**Calculated mean nearest-neighbour distance and minimum direct gap of films with (111) faces**

This table contains 12 films with (111) faces together with their mean nearest-neighbour distance and minimum direct gap, each calculated with PBE as implemented in VASP.

\begin{tabular}{lrrrr}
\hline
crystal & crystal structure & film & mean nearest-neighbour distance (Å) & minimum direct gap (eV) \\
\hline
Cu2O(111) & Pn-3m & 5.0 Å & 1.849 & 0.78 \\
Si3F(111) & – & 10 Å, H-capped, F at the surface & 1.995 & 1.31 \\
Ag2O(111) & Pn-3m & 11.1 Å & 2.082 & 0.36 \\
CeO2(111) & fluorite & 9.5 Å & 2.341 & 1.87 \\
CaF2(111) & – & 13 Å, F at the surface & 2.381 & 6.84 \\
PbF2(111) & fluorite & 13.8 Å & 2.507 & 4.35 \\
Mg3P2(111) & Pn-3m & 13.9 Å & 2.559 & 1.31 \\
Mg2Ge(111) & antifluorite & 3.7 Å & 2.733 & 0.61 \\
K2PtBr6(111) & Fm-3m & 18.3 Å & 2.748 & 1.30 \\
Li2Te(111) & – & 11 Å, Li at the surface & 2.777 & 3.09 \\
Cs2PbCl6(111) & Fm-3m & 18.8 Å & 2.840 & 1.49 \\
Na2Li4Te3(111) & – & 11 Å, Na at the surface & 2.848 & 1.63 \\
\hline
\end{tabular}

The data give no indication of a systematic dependence of the minimum direct gap on the mean nearest-neighbour distance. Na2Li4Te3(111) has the largest mean nearest-neighbour distance of all entries, 2.848 Å, while Cu2O(111) has the smallest mean nearest-neighbour distance, 1.849 Å.